**Maximum zone-centre phonon frequency without LO shift, volume per atom and longitudinal speed of sound for a set of crystals of space group P-3m1**

The calculations used MACE-MPA-0 in MACE 0.3.16 and cover 9 crystals of space group P-3m1. For each, the table gives the maximum zone-centre phonon frequency without LO shift, volume per atom and longitudinal speed of sound.

```json
[
  {"crystal": "LuScGa2O6", "max. phonon at Γ, no LO shift (cm⁻¹)": 651.45, "volume per atom (Å³)": 11.74, "longitudinal speed of sound (km/s)": 6.506},
  {"crystal": "TaVC2", "max. phonon at Γ, no LO shift (cm⁻¹)": 615.14, "volume per atom (Å³)": 10.56, "longitudinal speed of sound (km/s)": 7.363},
  {"crystal": "VCrMo2N4", "max. phonon at Γ, no LO shift (cm⁻¹)": 577.81, "volume per atom (Å³)": 9.37, "longitudinal speed of sound (km/s)": 8.913},
  {"crystal": "Gd2O3", "max. phonon at Γ, no LO shift (cm⁻¹)": 451.14, "volume per atom (Å³)": 14.43, "longitudinal speed of sound (km/s)": 4.709},
  {"crystal": "Co2RuSi6", "max. phonon at Γ, no LO shift (cm⁻¹)": 354.85, "volume per atom (Å³)": 13.69, "longitudinal speed of sound (km/s)": 6.480},
  {"crystal": "Ta2Co3Si4", "max. phonon at Γ, no LO shift (cm⁻¹)": 341.14, "volume per atom (Å³)": 14.42, "longitudinal speed of sound (km/s)": 5.612},
  {"crystal": "Fe3Co2Pd", "max. phonon at Γ, no LO shift (cm⁻¹)": 253.70, "volume per atom (Å³)": 12.50, "longitudinal speed of sound (km/s)": 5.684},
  {"crystal": "CoCu", "max. phonon at Γ, no LO shift (cm⁻¹)": 246.53, "volume per atom (Å³)": 11.41, "longitudinal speed of sound (km/s)": 5.219},
  {"crystal": "VMoTe2", "max. phonon at Γ, no LO shift (cm⁻¹)": 162.00, "volume per atom (Å³)": 21.60, "longitudinal speed of sound (km/s)": 4.068}
]
```

On the whole, the volume per atom and the longitudinal speed of sound move in opposite directions, with a larger volume per atom mostly matching a lower longitudinal speed of sound. A departure from this pattern appears for Co2RuSi6 and CoCu. The volume per atom is larger for Co2RuSi6 (13.69 Å³) than for CoCu (11.41 Å³), yet the longitudinal speed of sound is higher for Co2RuSi6 (6.480 km/s) than for CoCu (5.219 km/s). The longitudinal speed of sound is highest for VCrMo2N4 and lowest for VMoTe2.